Calculated band gaps for crystals of space group C2/m

I ran GLLB-SC calculations in GPAW 26.7.0 on 10 crystals of space group C2/m to get their band gaps. The table gives the results. I used structures relaxed with PBE+D3(BJ) as input for these calculations. The column with mean atomic mass is taken from the formula, not from any calculation.

<table>
<tr><th>crystal</th><th>band gap (eV)</th><th>mean atomic mass (u)</th></tr>
<tr><td>Mg2CdCl6</td><td>6.746</td><td>41.5</td></tr>
<tr><td>NbS2Cl2</td><td>2.329</td><td>45.6</td></tr>
<tr><td>MgCdCl4</td><td>6.391</td><td>46.4</td></tr>
<tr><td>Zr2Cd2P3Cl3</td><td>1.597</td><td>60.7</td></tr>
<tr><td>ZrSeS</td><td>1.133</td><td>67.4</td></tr>
<tr><td>HfSn2S6</td><td>1.421</td><td>67.6</td></tr>
<tr><td>ZrHfSe2S2</td><td>0.919</td><td>82.0</td></tr>
<tr><td>BiSbS3</td><td>1.252</td><td>85.4</td></tr>
<tr><td>Hf3Se2S4</td><td>1.411</td><td>91.3</td></tr>
<tr><td>BiSbSe3</td><td>0.599</td><td>113.5</td></tr>
</table>

Mg2CdCl6 has the largest band gap in the table, 6.746 eV, and BiSbSe3 the smallest, 0.599 eV. On the whole, the band gap is smaller where the mean atomic mass is higher. Hf3Se2S4 does not fit this: its mean atomic mass is higher than that of ZrSeS (91.3 u against 67.4 u), yet its band gap is larger (1.411 eV against 1.133 eV). The 3 crystals that contain cadmium have a mean band gap of 4.911 eV, the others one of 1.295 eV.